Calculations with PBE, run in VASP 6.6.1, gave the elastic constants C12 of 12 crystals of space group P6_3/mmc, which are listed in the table. The mean atomic mass in the table was not a result of the calculations but followed from the formula of each crystal.

```
crystal   mean atomic mass (u)  C12 (GPa)
Li3Sb                     35.6         16
Si                        28.1         49
Li3As                     23.9         19
InCuSe2                   84.1         27
LiGaC                     29.6        140
LiBeBi                    75.0         37
BaLiPdH3                  42.3         36
NaMgAs                    40.7         43
KLiS                      26.0         17
AlInTe3                  104.9         46
K3Bi                      81.6          9
LiBeSb                    45.9         42
```

The highest elastic constant C12 in the table was found for LiGaC (140 GPa), the lowest elastic constant C12 for K3Bi (9 GPa). The elastic constant C12 did not follow the mean atomic mass in any clear way across these crystals.